Tabulated net spin moments per atom for crystals that contain indium

Here we turn to 6 crystals that contain indium. Their net spin moments per atom, as listed in the table, come from calculations with PBE performed in VASP. Strictly speaking, the mean atomic mass is not an outcome of the calculations but a consequence of the composition given by the formula.

| crystal | structure | mean atomic mass (u) | net moment per atom (μB) |
|---|---|---|---|
| La3VIn4 | Cmcm | 116 | 0.5 |
| KIn3Cd6Co2 | P6/mmm | 98 | 0.1 |
| Cr13Ga7In6 | R-3m | 71 | 0.1 |
| Zr4In5Co2 | P2/m | 96 | 0.0 |
| La5Mn3In2 | I2_13 | 109 | 0.7 |
| Y10In3Ni | P6_3/mmc | 92 | 0.0 |

The table shows a general tendency for the mean atomic mass to rise with the net spin moment per atom, even if individual crystals depart from it. The tendency is not without exceptions. Thus Cr13Ga7In6 has a larger net spin moment per atom than Zr4In5Co2 (0.1 μB against 0.0 μB), yet its mean atomic mass is lower: 71 u compared with 96 u.